# Minimum optical phonon frequency and elastic constant C12 for a set of crystals of space group P6_3/mmc

The table below lists the minimum optical phonon frequency and elastic constant C12 of 15 crystals of space group P6_3/mmc. I calculated all values with MACE-MPA-0 in MACE.

\begin{tabular}{lrr}
\hline
crystal & min. optical phonon at Γ (cm⁻¹) & C12 (GPa) \\
\hline
LaZnPt2 & 27 & 100 \\
YTaN2 & 93 & 188 \\
LuTaN2 & 93 & 213 \\
MnGaFe & -78 & 111 \\
MgAlAu2 & 36 & 77 \\
ZrMoN2 & 95 & 230 \\
GdTlHg & -41 & 47 \\
Ru2P3 & -32 & 142 \\
Hf2AlC & 52 & 81 \\
Zr2TiN & 22 & 80 \\
Mn3Si & 70 & 172 \\
InPb2N & 10 & 30 \\
PdRuGe & 69 & 283 \\
Zr4AlN3 & 46 & 106 \\
VCoGe & 52 & 211 \\
\hline
\end{tabular}

The highest minimum optical phonon frequency in the table belongs to ZrMoN2 (95 cm⁻¹), the lowest to MnGaFe (-78 cm⁻¹). A higher elastic constant C12 tends to come with a higher minimum optical phonon frequency here, although the pattern is not strict. There are exceptions, such as MnGaFe and MgAlAu2: MnGaFe has the higher elastic constant C12 (111 GPa against 77 GPa), yet its minimum optical phonon frequency is lower (-78 cm⁻¹ against 36 cm⁻¹).

In the table of phonon frequencies, a negative entry stands for an imaginary frequency. When I see one, I take it to mean that the structure is not stable in this form.